The data cover 6 crystals that contain nitrogen. For each one the table gives the band gap and effective hole mass. We calculated them with GLLB-SC, using GPAW. The crystal structures were relaxed with PBEsol before these calculations.

```json
[
  {"crystal": "Zn3WN4 (P2_1)", "band gap (eV)": 1.44, "hole mass (mₑ)": 0.97},
  {"crystal": "Sc3InN4 (Cmmm)", "band gap (eV)": 2.36, "hole mass (mₑ)": 0.58},
  {"crystal": "Zr3Ge3N8 (R-3m)", "band gap (eV)": 2.77, "hole mass (mₑ)": 0.79},
  {"crystal": "CdGeN2 (R-3m)", "band gap (eV)": 0.82, "hole mass (mₑ)": 0.67},
  {"crystal": "BN (wurtzite)", "band gap (eV)": 7.72, "hole mass (mₑ)": 1.01},
  {"crystal": "Cs2LiIrC6N6 (Fm-3m)", "band gap (eV)": 8.11, "hole mass (mₑ)": 2.41}
]
```

The effective hole mass is largest for Cs2LiIrC6N6 and smallest for Sc3InN4. The values are 2.41 mₑ and 0.58 mₑ. In most cases, the band gap is larger where the effective hole mass is larger. This is a tendency, not a rule. Zn3WN4 is an exception. Its effective hole mass is larger than that of Sc3InN4 (0.97 mₑ against 0.58 mₑ). Yet its band gap is smaller: 1.44 eV against 2.36 eV.